For 13 films with (010) faces, the electron affinity and ionisation energy were calculated with r2SCAN, using VASP, and are collected in the following table. Before these calculations, the structures were relaxed with PBEsol.

| crystal | crystal structure | film | electron affinity (eV) | ionisation energy (eV) |
|---|---|---|---|---|
| LiC(010) | Immm | 12.0 Å | 3.388 | 6.47 |
| IrSbTe(010) | Pca2_1 | 12.8 Å | 4.515 | 5.07 |
| As2Te2S(010) | Cm | 5.9 Å | 4.454 | 4.50 |
| MgCd3S4(010) | P2_1/m | 7.6 Å | 4.413 | 5.36 |
| TaInO4(010) | P2/c | 17.4 Å | 3.545 | 7.31 |
| AlGa3As2P2(010) | Cm | 9.8 Å | 4.340 | 5.45 |
| Y2AlGaN4(010) | Cm | 3.5 Å | 1.778 | 3.84 |
| HfPt2TeSe5(010) | Cm | 7.5 Å | 5.329 | 5.44 |
| Ga2HgSe2(010) | C2/m | 5.6 Å | 4.322 | 5.31 |
| InAlN2(010) | Pna2_1 | 13.3 Å | 4.030 | 5.77 |
| Al2SiGeO7(010) | Cm | 7.8 Å | 4.195 | 7.76 |
| Y2Sc3N5(010) | Immm | 9.3 Å | 2.871 | 3.39 |
| Mg2Bi(010) | Amm2 | 3.5 Å | 3.814 | 3.89 |

No clear relation between the electron affinity and the ionisation energy can be seen in this table.